**Summary of Poisson's ratio, elastic constant C33 and density of states near the Fermi level for crystals that contain boron**

The Poisson's ratio, elastic constant C33 and density of states near the Fermi level of 12 crystals that contain boron were calculated with VASP at the r2SCAN level and are collected in the table. Note on the columns: the mean atomic mass is taken from the formula, not calculated.

```
crystal          mean atomic mass (u)  Poisson's ratio  C33 (GPa)  DOS within 0.2 eV of the Fermi level (states/eV per atom)
MoB2 (P6/mmm)                    39.2             0.27        393                                                       0.47
ScB2 (P6/mmm)                    22.2             0.12        394                                                       0.28
InBAsP (R3m)                     57.9             0.25        224                                                       0.24
TiNbB4 (P6/mmm)                  30.7             0.16        466                                                       0.24
MoB2 (P6_3/mmc)                  39.2             0.19        889                                                       0.18
ScNbB4 (P6/mmm)                  30.2             0.12        434                                                       0.16
TiB2 (P6/mmm)                    23.2             0.12        468                                                       0.13
AlB2 (P6/mmm)                    16.2             0.23        418                                                       0.12
InBSbN (P3m1)                    65.3             0.28        236                                                       0.12
MoB3 (R-3m)                      32.1             0.17        431                                                       0.11
ZrB2 (P6/mmm)                    37.6             0.13        441                                                       0.10
Cd3BN3 (P4/mmm)                  55.7             0.37        184                                                       0.08
```

At the top end, MoB2 (P6_3/mmc) reaches an elastic constant C33 of 889 GPa, and at the bottom end Cd3BN3 has 184 GPa. Crystals with a higher Poisson's ratio tend to have a lower elastic constant C33. Compare MoB2 (P6_3/mmc) and ScB2: 0.19 against 0.12 for the Poisson's ratio, but 889 GPa against 394 GPa for the elastic constant C33, so the elastic constant C33 of MoB2 (P6_3/mmc) is higher despite its higher Poisson's ratio.